For 10 crystals that contain carbon, we report the band gaps as obtained from calculations with PBE+D3(BJ), run in VASP. Unlike the other columns, the mean atomic mass is not calculated in these runs. It is derived from the formula alone.

<table>
<tr><th>crystal</th><th>mean atomic mass (u)</th><th>band gap (eV)</th></tr>
<tr><td>H12C4Cl3 (P1)</td><td>9</td><td>5.4</td></tr>
<tr><td>PCS4 (I4/mmm)</td><td>29</td><td>0.0</td></tr>
<tr><td>HgC2S2N2 (C2/m)</td><td>45</td><td>2.2</td></tr>
<tr><td>NaC8 (P6/mmm)</td><td>13</td><td>0.0</td></tr>
<tr><td>H4CO (P2_12_12_1)</td><td>5</td><td>5.6</td></tr>
<tr><td>H4C (I-43m)</td><td>3</td><td>7.8</td></tr>
<tr><td>H18C8N4O5 (C2)</td><td>7</td><td>3.7</td></tr>
<tr><td>H5C2Cl (P1)</td><td>8</td><td>4.6</td></tr>
<tr><td>H5C3 (P-1)</td><td>5</td><td>4.6</td></tr>
<tr><td>Mg2C (CdI2 type)</td><td>20</td><td>0.0</td></tr>
</table>

Across the table, crystals with a higher mean atomic mass tend to have a smaller band gap, although the trend is not strict. One departure from this trend is H12C4Cl3: its mean atomic mass of 9 u is higher than that of H18C8N4O5 (7 u), yet its band gap, 5.4 eV, is larger than the 3.7 eV of H18C8N4O5. For the 6 crystals that contain hydrogen, the mean band gap comes to 5.3 eV, against 0.6 eV for the other entries.